**Computed ionisation energy, minimum direct gap and electron affinity of films that contain carbon**

Here we turn to 7 films that contain carbon. Their ionisation energy, minimum direct gap and electron affinity, as listed in the table, come from calculations with HSE06 performed in VASP. Before these calculations, all structures were relaxed with r2SCAN.

| crystal | crystal structure | film | ionisation energy (eV) | minimum direct gap (eV) | electron affinity (eV) |
|---|---|---|---|---|---|
| RbSrCO3F(11-20) | P-6m2 | 13.2 Å | 6.55 | 5.131 | 1.42 |
| CaC2(001) | I4/mmm | 12.7 Å | 6.98 | 3.061 | 3.99 |
| YCN(010) | C2/m | 9.3 Å | 3.26 | 1.125 | 2.14 |
| Mg2C(110) | antifluorite | 11.5 Å | 4.30 | 1.184 | 3.12 |
| CdCN2(10-10) | R-3m | 6.1 Å | 5.90 | 1.619 | 4.28 |
| SiC(10-10) | wurtzite | 8.0 Å, H-capped | 5.60 | 4.256 | 1.63 |
| TiSiC2(11-20) | P3m1 | 8.1 Å | 4.71 | 1.850 | 2.92 |

Broadly speaking, minimum direct gap and ionisation energy move together: the crystals whose minimum direct gap is larger mostly show a higher ionisation energy. The tendency is not without exceptions. Thus RbSrCO3F(11-20) has a larger minimum direct gap than CaC2(001) (5.131 eV against 3.061 eV), yet its ionisation energy is lower: 6.55 eV compared with 6.98 eV.